# Computed densities of states near the Fermi level of crystals that contain hafnium

This table lists the densities of states near the Fermi level of 9 crystals that contain hafnium, as calculated with LDA (VWN) in FLEUR. The crystal structures had been relaxed with PBEsol before these calculations. Mean atomic masses in the table follow from the formulas and are not results of the calculations.

```
crystal	DOS within 0.2 eV of the Fermi level (states/eV per atom)	mean atomic mass (u)
HfTaVC3 (P3m1)	0.286	74
HfTiCN (P4/mmm)	0.304	63
HfTi2N3 (I4/mmm)	0.355	53
Zr2HfTi2N5 (R-3m)	0.356	53
ZrHf2NbN4 (Cmmm)	0.369	75
HfZn3 (P6_3/mmc)	0.409	94
HfTiGe2 (Pmma)	0.488	93
HfTaSi2 (R-3m)	0.552	104
Hf3Pt (P6_3/mmc)	1.043	183
```

As a rule, a higher mean atomic mass goes with a higher density of states near the Fermi level in this table, though not in every case. Not every pair follows this. For HfTaVC3, the mean atomic mass is higher than for Zr2HfTi2N5 (74 u against 53 u), but the density of states near the Fermi level is lower (0.286 states/eV per atom against 0.356 states/eV per atom).